We calculate the density of states near the Fermi level, change in volume per atom, substitution energy and distance to the site's neighbours of 7 point defects in crystals that contain iridium with HSE06 in the unnamed plane-wave code and collect the values in the table below.

```
crystal,crystal structure,defect,DOS within 0.4 eV of the Fermi level (states/eV per atom),change in volume (%),substitution energy (eV),mean distance to neighbours (Å)
Ir,fcc,"Nb-doped, cell of 36 atoms",0.7,0.580,-2.5,2.709
Ir3Mo,P6_3/mmc,"Pt-doped, cell of 24 atoms",0.5,0.320,0.5,2.734
NbIr,P4/mmm,"Mo-doped, cell of 32 atoms",0.6,-0.212,0.1,2.748
Ti2Al2Cu2PtIr,P-4m2,"Si-doped, cell of 32 atoms",0.4,-0.501,0.4,2.614
Zr2PtIr3Si4,P-4m2,"Ti-doped, cell of 30 atoms",0.3,-0.567,1.4,3.090
Ba2IrO4,I4/mmm,"Al-doped, cell of 35 atoms",0.2,-0.650,-6.1,1.968
Ir3W,P6_3/mmc,"Ni-doped, cell of 24 atoms",0.4,-0.799,0.8,2.700
```

Of all entries, Nb-doped Ir reaches the largest change in volume per atom (0.580 %), while Ni-doped Ir3W stays at the smallest (-0.799 %). The table shows a tendency for the change in volume per atom to increase with the density of states near the Fermi level. Ni-doped Ir3W breaks the pattern relative to Ti-doped Zr2PtIr3Si4. Its density of states near the Fermi level is higher (0.4 states/eV per atom against 0.3 states/eV per atom), and still its change in volume per atom is smaller (-0.799 % against -0.567 %). All defects here are neutral. Their energies assume that atoms are exchanged with the pure elements.